### Work function and density of states near the Fermi level in films with (100) faces

None of the numbers in this table were measured. They are the work function and density of states near the Fermi level of 11 films with (100) faces, computed with LDA in SIESTA. The crystal structures used here had been relaxed beforehand with a different method, r2SCAN.

| crystal | crystal structure | film | work function (eV) | DOS within 0.2 eV of the Fermi level (states/eV per atom) |
|---|---|---|---|---|
| CoNiSi2(100) | P2_1 | 8.8 Å | 5.1 | 0.656 |
| PtRu3(100) | Imm2 | 6.8 Å | 5.0 | 1.302 |
| CuPt(100) | C2/m | 14.6 Å | 4.9 | 0.837 |
| Al2NiPt(100) | I4/mmm | 8.3 Å | 4.8 | 0.356 |
| GaNiIrBi(100) | Pmn2_1 | 5.9 Å | 4.6 | 0.676 |
| IrRu3(100) | Imm2 | 6.8 Å | 4.6 | 1.326 |
| Al4CuRu(100) | I422 | 8.9 Å | 4.3 | 0.538 |
| ZnAl4Ni(100) | I422 | 15.1 Å | 4.2 | 0.372 |
| Ti2In5(100) | P4/mbm | 5.0 Å | 3.9 | 1.364 |
| Ta8Pd(100) | I4/mmm | 14.4 Å | 3.5 | 0.994 |
| BaIrGe(100) | P4/nmm | 6.3 Å | 2.0 | 0.449 |

Knowing the work function of a crystal here tells us little about its density of states near the Fermi level. No crystal here exceeds Ti2In5(100) in density of states near the Fermi level, which reaches 1.364 states/eV per atom, and none falls below Al2NiPt(100), at 0.356 states/eV per atom. The crystals CoNiSi2(100) and PtRu3(100) have nearly the same work function, 5.1 eV and 5.0 eV, yet their density of states near the Fermi level differs clearly: 0.656 states/eV per atom against 1.302 states/eV per atom.